For 8 crystals that contain germanium, the table gives the band gaps as obtained from optB86b-vdW calculations carried out with VASP. The crystal structures used here had been relaxed beforehand with r2SCAN. The column with the mean atomic mass is taken from the formula of each crystal rather than computed.

```
crystal,structure,mean atomic mass (u),band gap (eV)
Si7Ge,R3m,33.7,0.543
GePb6C5,Pmm2,114.7,0.000
CdCu2GeTe4,I-42m,102.8,0.000
GeTe,P6_3/mmc,100.1,0.271
SiGeSnN4,Pm,39.4,1.796
ScAuGe,P6_3mc,104.9,0.000
Ge2SnTe2Se,Cm,99.7,0.340
SiGe4Sn3,R3,84.3,0.000
```

Taking the 3 crystals that contain silicon as one group and the rest as another, the mean band gap comes to 0.780 eV and 0.122 eV. On the whole, the mean atomic mass is lower where the band gap is larger. The trend does not hold for GeTe and SiGe4Sn3. With 0.271 eV, GeTe has the larger band gap (against 0.000 eV for SiGe4Sn3), but its mean atomic mass is higher: 100.1 u against 84.3 u.